Minimum direct gap and mean nearest-neighbour distance, calculated for crystals that contain tin

We calculated minimum direct gap and mean nearest-neighbour distance for 16 crystals that contain tin with r2SCAN+rVV10, running the unnamed code. The values follow.

| crystal | minimum direct gap (eV) | mean nearest-neighbour distance (Å) |
|---|---|---|
| Ge2SnO6 (C222) | 3.280 | 1.75 |
| ZnSnO3 (R-3) | 2.267 | 2.02 |
| ZnSnO2 (P4/nmm) | 1.576 | 2.05 |
| SnPS3 (Pc) | 2.283 | 2.16 |
| CdSnO2 (P4mm) | 1.255 | 2.18 |
| Sr2HfSnO6 (P4/mmm) | 3.846 | 2.20 |
| Si4Sn (R3m) | 0.550 | 2.39 |
| Pt2Sn3S10 (C2/m) | 1.789 | 2.47 |
| Ge2SnSe3S3 (P31m) | 1.157 | 2.50 |
| PtSnSeS3 (P3m1) | 1.652 | 2.50 |
| HfSnS4 (P2/m) | 1.100 | 2.55 |
| BaSnS2 (P2_1/c) | 2.149 | 2.70 |
| Sn4Te2SeS (Pm) | 0.853 | 2.75 |
| SnSb2Te2Se2 (R3m) | 0.193 | 2.90 |
| SnTe (Pnma) | 0.763 | 2.95 |
| K2SnPbI6 (P4/mmm) | 0.767 | 3.34 |

The minimum direct gap is largest for Sr2HfSnO6 and smallest for SnSb2Te2Se2. Mean nearest-neighbour distance and minimum direct gap tend to move in opposite directions in this table. BaSnS2 and Si4Sn go against this tendency. The mean nearest-neighbour distance of BaSnS2 is 2.70 Å and that of Si4Sn is 2.39 Å, but the minimum direct gap of BaSnS2, 2.149 eV, is larger than that of Si4Sn, 0.550 eV. For the 5 crystals that contain oxygen, the minimum direct gap averages 2.445 eV. The remaining crystals average 1.205 eV. CdSnO2 and Sr2HfSnO6 have nearly the same mean nearest-neighbour distance, 2.18 Å and 2.20 Å, but clearly different minimum direct gaps, 1.255 eV and 3.846 eV.